The table lists the formation energy and effective hole mass of 10 crystals that contain yttrium, calculated with PBEsol in VASP 6.6.1.

```
crystal     structure  formation energy (eV/atom)  hole mass (mₑ)
YAlGa2N4        P-42m                      -0.923            1.21
Li4YNbN4         P2/m                      -1.056            0.49
Y3ScAl2N6        Pmmm                      -1.425            0.30
YSc3AlInN6         Cm                      -1.469            0.59
Y2Sc2GaN5         R3m                      -1.553            0.57
Li4YSbO6           C2                      -2.318            1.68
LaYIn2O6         P3m1                      -2.509            4.83
LuYAl2O6         P3m1                      -3.169            1.25
YScTa2O8           P1                      -3.286            1.83
Y2TaNbO8           C2                      -3.335            1.81
```

Of the crystals listed, YAlGa2N4 has the highest formation energy, at -0.923 eV/atom, and Y2TaNbO8 the lowest, at -3.335 eV/atom. A larger effective hole mass mostly goes with a lower formation energy. One departure from this is found for YAlGa2N4 compared with Y3ScAl2N6. The effective hole mass is larger for YAlGa2N4 (1.21 mₑ against 0.30 mₑ), but the formation energy is higher (-0.923 eV/atom against -1.425 eV/atom).